### Computed band gap, bulk modulus and lattice parameter a for crystals with the zinc-blende structure that contain arsenic

The 6 crystals with the zinc-blende structure that contain arsenic in the table below were treated with PBEsol in VASP 6.6.1, and their calculated band gap, bulk modulus and lattice parameter a are listed.

| crystal | band gap (eV) | bulk modulus (GPa) | a (Å) |
|---|---|---|---|
| TlAs | 0.00 | 45.78 | 6.239 |
| ZrAs | 0.00 | 81.09 | 5.993 |
| InAs | 0.00 | 55.59 | 6.091 |
| BAs | 1.08 | 140.81 | 4.778 |
| LaAs | 1.33 | 45.09 | 6.721 |
| AlAs | 1.34 | 72.27 | 5.682 |

Within this set, the lattice parameter a does not vary with the band gap in any systematic way.